Work function and density of states near the Fermi level across films that contain tellurium

I calculated the work function and density of states near the Fermi level for 12 films that contain tellurium with r2SCAN+rVV10, using VASP, and put the results in the table below. Before these calculations, the structures had been relaxed with PBEsol, which is another method.

```
crystal,crystal structure,film,work function (eV),DOS within 0.2 eV of the Fermi level (states/eV per atom)
CdGeTe2(100),–,"12 Å, Cd at the surface",4.63,0.251
HgTe(100),I-4m2,14.7 Å,4.59,0.327
Cr3Te2Se(10-10),–,"10 Å, Se at the surface",4.68,0.329
CrTe(10-10),–,"10 Å, Te at the surface",4.63,0.330
Cr3Te2S(10-10),–,"10 Å, S at the surface",4.65,0.333
PdTe2(10-10),CdI2 type,17.5 Å,4.90,0.388
ReMoTe2S2(110),Imm2,5.0 Å,4.81,0.482
Nb3Te4(0001),P6_3/m,5.4 Å,4.55,0.486
ReTe2(001),–,"13 Å, Te at the surface",4.75,0.511
PdTe(11-20),–,"10 Å, Pd at the surface",4.74,0.559
NiTeSe(11-20),P3m1,5.5 Å,5.02,0.636
Re2Te3Se(001),–,"13 Å, Se at the surface",5.01,0.645
```

Going up in work function, the density of states near the Fermi level mostly goes up as well: a larger work function tends to come with a higher density of states near the Fermi level. A case that breaks the pattern is Cr3Te2Se(10-10). Its work function is larger than that of Nb3Te4(0001) (4.68 eV vs. 4.55 eV), and still its density of states near the Fermi level is lower, 0.329 states/eV per atom against 0.486 states/eV per atom for Nb3Te4(0001). NiTeSe(11-20) has the largest work function in the table (5.02 eV), and Nb3Te4(0001) has the smallest work function (4.55 eV).